### Calculated band gaps of crystals that contain phosphorus

Calculations with PBE+D2, run in Quantum ESPRESSO, supplied the band gaps of the 11 crystals that contain phosphorus collected in the table below. The geometry of each crystal came from an earlier relaxation with PBE, a method other than the one used for the values here. The mean atomic mass shown alongside follows from the formula alone and is not a calculated result. Calculations of this kind cannot tell whether all of these crystals can actually be made, and some of them exist only on paper.

\begin{tabular}{lrr}
\hline
crystal & mean atomic mass (u) & band gap (eV) \\
\hline
Al2AsP (P3m1) & 39.96 & 1.7 \\
AlGa5P6 (Pm) & 46.79 & 1.6 \\
Ag2PdP2O7 (C2/c) & 41.34 & 1.1 \\
AlGaIn2P4 (R3m) & 56.28 & 0.8 \\
AlInAsP (P3m1) & 61.92 & 0.6 \\
B3SbP2 (P3m1) & 36.02 & 0.3 \\
In2PN (R3m) & 68.66 & 0.0 \\
In2AsP (R-3m) & 83.88 & 0.0 \\
In2SbP (Pmn2\_1) & 95.59 & 0.0 \\
Ga4In2As3P3 (P3m1) & 68.85 & 0.0 \\
In2AsP (R3m) & 83.88 & 0.0 \\
\hline
\end{tabular}

Taken as a group, the 7 crystals that contain indium reach an average band gap of 0.2 eV, whereas the rest average 1.2 eV. There is a general trend linking the two properties. Crystals whose band gap is larger mostly have a mean atomic mass that is lower. AlGa5P6 and B3SbP2 go against the tendency: AlGa5P6 has the larger band gap of the two (1.6 eV against 0.3 eV), while its mean atomic mass is higher (46.79 u against 36.02 u).